## Mean nearest-neighbour distance, band gap, energy above the bulk and net spin moment per atom for single layers

VASP 6.6.1 calculations with rev-vdW-DF2 gave the mean nearest-neighbour distance, band gap, energy above the bulk and net spin moment per atom of the 8 single layers tabulated below.

```
crystal,mean nearest-neighbour distance (Å),band gap (eV),energy above the bulk (J/m²),net moment per atom (μB)
CdCoCl4,2.48,0.371,0.21,0.5
MnI2,2.89,0.912,0.22,1.7
CrFeBr6,2.51,0.181,0.23,1.0
CrBrO,2.14,0.509,0.24,1.0
CeTe3,3.18,0.000,0.35,0.1
CrAsSe4,2.49,0.000,0.42,0.3
MnNiTe2,2.56,0.000,0.46,0.9
Fe2PBr,2.36,0.000,0.50,1.2
```

Energy above the bulk and band gap tend to run opposite ways: a higher energy above the bulk mostly means a smaller band gap. The tendency fails for MnI2 compared with CdCoCl4: energy above the bulk 0.22 J/m² against 0.21 J/m², yet band gap 0.912 eV against 0.371 eV, so its band gap is larger despite its higher energy above the bulk. The energy above the bulk ranges from 0.21 J/m² for CdCoCl4 to 0.50 J/m² for Fe2PBr.